## Comparison of crystals of space group R-3m that contain molybdenum by volume per atom and product of resistivity and mean free path

We calculated the volume per atom and product of resistivity and mean free path for 16 crystals of space group R-3m that contain molybdenum using PBEsol in VASP, and the results are gathered in the table. The mean atomic mass is not a calculated result. It follows directly from the chemical formula.

```
crystal  volume per atom (Å³)  mean atomic mass (u)  resistivity × mean free path (×10⁻¹⁶ Ω m²)
MoB2                     9.02                  39.2                                         8.6
VMoC2                    9.47                  42.7                                         6.0
V3Mo2                   13.84                  68.9                                         7.3
RuMo                    14.36                  98.5                                         4.7
TiMo3                   15.28                  83.9                                         6.6
WMo3                    15.45                 117.9                                         6.6
W3Mo2                   15.58                 148.7                                         7.3
W3Mo                    15.64                 161.9                                         7.7
W4Mo                    15.66                 166.3                                         7.8
Ti3Mo2                  15.71                  67.1                                         8.7
NbMo3                   15.80                  95.2                                         8.0
TaMo3                   15.85                 117.2                                         8.6
Ta2Mo3                  16.18                 129.9                                         8.9
Ta3Mo2                  16.61                 146.9                                         8.6
ZrMoSi2                 16.98                  60.8                                        14.5
Zr3Mo2                  18.99                  93.1                                        10.6
```

The largest product of resistivity and mean free path in the table belongs to ZrMoSi2, at 14.5 ×10⁻¹⁶ Ω m². At the other end, RuMo has the smallest product of resistivity and mean free path, at 4.7 ×10⁻¹⁶ Ω m². Looking down the table, you will see that a larger volume per atom mostly comes with a larger product of resistivity and mean free path, although not in every case. Compare MoB2 with W3Mo2. The product of resistivity and mean free path is 8.6 ×10⁻¹⁶ Ω m² for MoB2 and 7.3 ×10⁻¹⁶ Ω m² for W3Mo2, so MoB2 has the larger product of resistivity and mean free path. Even so, its volume per atom is smaller: 9.02 Å³ against 15.58 Å³. The product of resistivity and mean free path barely separates MoB2 from Ti3Mo2, 8.6 ×10⁻¹⁶ Ω m² against 8.7 ×10⁻¹⁶ Ω m², while the volume per atom does: 9.02 Å³ for MoB2 and 15.71 Å³ for Ti3Mo2.